## Calculated maximum atomic spin moment, density of states near the Fermi level and change in volume per atom for a set of point defects in crystals that contain strontium

Tabulated are calculated maximum atomic spin moment, density of states near the Fermi level and change in volume per atom (PBEsol, the unnamed code) for 8 point defects in crystals that contain strontium.

| crystal | crystal structure | defect | max. spin moment of an atom (μB) | DOS within 0.4 eV of the Fermi level (states/eV per atom) | change in volume (%) |
|---|---|---|---|---|---|
| SrRuO3 | Imma | K-doped, cell of 30 atoms | 0.93 | 0.6 | -0.41 |
| Sr2CoCu2S2O2 | I4/mmm | Zn-doped, cell of 36 atoms | 1.63 | 0.3 | 1.96 |
| SrNi4O8 | R-3m | N-doped, cell of 26 atoms | 0.88 | 0.5 | -0.49 |
| SrNiO2 | Cmcm | 25% Fe | 2.35 | 0.4 | 0.85 |
| Sr2Ni2SiGe | Pmm2 | 25% Fe | 1.78 | 0.8 | 0.68 |
| Sr3Fe2Cl2O5 | I4/mmm | 12.5% Te | 2.88 | 0.3 | 2.43 |
| Ba3SrCo4O12 | Pm | 25% Fe | 1.83 | 0.4 | 0.48 |
| SrRuP2O8 | C2/m | 3.12% N | 1.17 | 0.2 | 0.24 |

Extremes of change in volume per atom: Sr3Fe2Cl2O5 with 12.5% Te at 2.43 % and N-doped SrNi4O8 at -0.49 %. Crystals with a larger change in volume per atom mostly have a larger maximum atomic spin moment as well. One departure: Zn-doped Sr2CoCu2S2O2 exceeds Ba3SrCo4O12 with 25% Fe in change in volume per atom (1.96 % against 0.48 %), while its maximum atomic spin moment of 1.63 μB is smaller than the 1.83 μB of Ba3SrCo4O12 with 25% Fe.